### Crystals that contain caesium: density and Poisson's ratio

Below are calculated values of density and Poisson's ratio for 9 crystals that contain caesium. The calculations used MACE-MPA-0 in MACE.

```json
[
  {"crystal": "Cs2Pd2PtSe4 (Fmmm)", "density (g/cm³)": 5.98, "Poisson's ratio": 0.3318},
  {"crystal": "CsTaCl3 (P6_3/mmc)", "density (g/cm³)": 5.02, "Poisson's ratio": 0.2789},
  {"crystal": "Cs4SnO4 (C2/c)", "density (g/cm³)": 4.82, "Poisson's ratio": 0.3663},
  {"crystal": "Cs3RbPb4Br12 (Pm)", "density (g/cm³)": 4.69, "Poisson's ratio": 0.2976},
  {"crystal": "Cs2PtH6 (Fm-3m)", "density (g/cm³)": 4.30, "Poisson's ratio": 0.3076},
  {"crystal": "CsScWMoO8 (P3m1)", "density (g/cm³)": 3.74, "Poisson's ratio": 0.2073},
  {"crystal": "Cs2ScInH6 (Fm-3m)", "density (g/cm³)": 3.73, "Poisson's ratio": 0.2047},
  {"crystal": "Cs3Sr (Cu3Au type)", "density (g/cm³)": 2.10, "Poisson's ratio": 0.2740},
  {"crystal": "CsRb3 (Fm-3m)", "density (g/cm³)": 1.77, "Poisson's ratio": 0.3775}
]
```

The highest Poisson's ratio here is 0.3775, for CsRb3. The lowest is 0.2047, for Cs2ScInH6. The density and the Poisson's ratio show no clear relation in this table.